### Computed bulk modulus, Young's modulus and density, crystals that contain indium

The table lists the bulk modulus, Young's modulus and density of 12 crystals that contain indium, calculated with MACE-MPA-0 in MACE 0.3.16.

| crystal | bulk modulus (GPa) | Young's modulus (GPa) | density (g/cm³) |
|---|---|---|---|
| InCu2Au2Sb (I4mm) | 81.31 | 55.1 | 11.12 |
| InCuIr4O8 (F-43m) | 133.26 | 35.9 | 10.30 |
| In2Ni3Au (P6/mmm) | 102.87 | 105.1 | 9.69 |
| ScAlIn2N4 (R3m) | 189.78 | 261.8 | 6.46 |
| YSc2In2N5 (R3m) | 168.92 | 261.9 | 6.25 |
| ScInO3 (R-3c) | 136.86 | 128.1 | 5.41 |
| Ga4InSb5 (I-4) | 47.41 | 61.4 | 5.37 |
| InCd2AgSe4 (Cm) | 38.64 | 31.9 | 5.32 |
| In4SbAsP2 (I-42m) | 54.48 | 57.0 | 5.05 |
| AlGa2In3As6 (Cm) | 56.85 | 63.9 | 4.99 |
| Ga2In4As3P3 (Cm) | 61.60 | 71.2 | 4.85 |
| LiInTe2 (P3m1) | 20.83 | 25.0 | 4.64 |

The density ranges from 4.64 g/cm³ for LiInTe2 to 11.12 g/cm³ for InCu2Au2Sb. Sorting by density shows a tendency: a higher density is usually paired with a higher bulk modulus.

One exception is InCu2Au2Sb against YSc2In2N5: InCu2Au2Sb has the higher density (11.12 g/cm³ against 6.25 g/cm³), yet its bulk modulus is lower (81.31 GPa against 168.92 GPa). Mean density: 4.96 g/cm³ for the 3 crystals that contain arsenic, 7.17 g/cm³ for the rest.